Computed values of net spin moment per atom, volume per atom and band gap on the k-point mesh for crystals of three elements

The net spin moment per atom, volume per atom and band gap on the k-point mesh of 8 crystals of three elements were obtained from PBE+U calculations run in VASP 6.6.1, and the results are tabulated here. A gap below 0.1 eV counts as zero. The mean atomic mass was taken from the formula and was not calculated.

| crystal | structure | mean atomic mass (u) | net moment per atom (μB) | volume per atom (Å³) | gap on the k-point mesh (eV) |
|---|---|---|---|---|---|
| EuRhSi | Pnma | 94 | 2.376 | 19.4 | 0.0 |
| Nb2CrO7 | Cm | 35 | 0.200 | 13.7 | 0.7 |
| Gd2Co3Ge5 | Ibam | 85 | 1.363 | 16.7 | 0.0 |
| EuRh4B4 | P4_2/nmc | 67 | 0.776 | 12.0 | 0.0 |
| EuAl12Tl16 | I-43m | 129 | 0.256 | 25.8 | 0.0 |
| Ni2Ag2F7 | C2/m | 42 | 0.182 | 13.1 | 0.0 |
| K2Fe4O7 | P-31m | 32 | 0.000 | 12.8 | 2.5 |
| V2CdO4 | I4_1/a | 40 | 0.571 | 12.4 | 1.6 |

The net spin moment per atom tended to follow the mean atomic mass. Crystals whose mean atomic mass was higher generally showed a larger net spin moment per atom. EuAl12Tl16 and Gd2Co3Ge5 went against this. With a mean atomic mass of 129 u, EuAl12Tl16 exceeded Gd2Co3Ge5, at 85 u, yet the net spin moment per atom of EuAl12Tl16 was 0.256 μB and thus smaller than the 1.363 μB of Gd2Co3Ge5.